Crystals of three elements compared by Fermi velocity and density of states near the Fermi level

For 10 crystals of three elements the table gives Fermi velocity and density of states near the Fermi level, each value calculated at the MS2 level with GPAW. All crystal structures had been relaxed with PBE before these calculations were run.

\begin{tabular}{lrr}
\hline
crystal & mean Fermi velocity (×10⁵ m/s) & DOS within 0.2 eV of the Fermi level (states/eV per atom) \\
\hline
LiIn2Pd (Heusler) & 10.32 & 0.27 \\
LiIn2Ru (Heusler) & 6.21 & 0.52 \\
Hg2SeS (R-3m) & 4.84 & 0.44 \\
Ti2AlAg (P4/mmm) & 2.94 & 1.04 \\
Ti2AlRh (P4/mmm) & 3.05 & 0.99 \\
Na2InTl (F-43m) & 7.17 & 0.29 \\
Cu2PBr (R3m) & 4.48 & 0.46 \\
Li2InTl (F-43m) & 7.67 & 0.24 \\
CuAgAu2 (P4/mmm) & 10.63 & 0.29 \\
Al2CuIr (P4/mmm) & 7.16 & 0.27 \\
\hline
\end{tabular}

Looking across the table, a higher Fermi velocity tends to come with a lower density of states near the Fermi level. The tendency does not hold for every pair. CuAgAu2 has the higher Fermi velocity (10.63 ×10⁵ m/s against 7.67 ×10⁵ m/s for Li2InTl), yet its density of states near the Fermi level of 0.29 states/eV per atom is higher than that of Li2InTl, at 0.24 states/eV per atom. If you split the table, the 3 crystals that contain aluminium come to a mean density of states near the Fermi level of 0.77 states/eV per atom, and the rest to 0.36 states/eV per atom.